**Calculated values: lattice parameter a, density of states near the Fermi level and formation energy of crystals of space group P4mm that contain copper**

Calculations with AM05 in SIESTA supplied the lattice parameter a, density of states near the Fermi level and formation energy of the 6 crystals of space group P4mm that contain copper shown in the table. The column for mean atomic mass reflects only the formula of each crystal, not any calculated property.

```
crystal     a (Å)  DOS within 0.2 eV of the Fermi level (states/eV per atom)  formation energy (eV/atom)  mean atomic mass (u)
Ti2CoCu     3.026                                                      1.097                       -0.13                 54.55
Ti2CuRu     3.140                                                      0.921                       -0.19                 65.09
TiNb2NiCu6  2.900                                                      0.823                        0.02                 67.36
TiNb2CoCu6  2.918                                                      0.786                        0.03                 67.39
TiNb2Cu6Pt  2.743                                                      0.785                       -0.06                 81.00
Ti2AlCu     2.855                                                      0.772                       -0.23                 46.57
```

- Among the crystals listed, Ti2CuRu has the largest lattice parameter a, at 3.140 Å, and TiNb2Cu6Pt the smallest lattice parameter a, at 2.743 Å.
- A higher density of states near the Fermi level tends to go with a larger lattice parameter a, although not in every case.
- Ti2CoCu has a higher density of states near the Fermi level than Ti2CuRu (1.097 states/eV per atom against 0.921 states/eV per atom), yet its lattice parameter a is smaller, at 3.026 Å against 3.140 Å.
- Of the entries, 3 contain niobium. Their lattice parameter a averages 2.854 Å, against 3.007 Å for the others.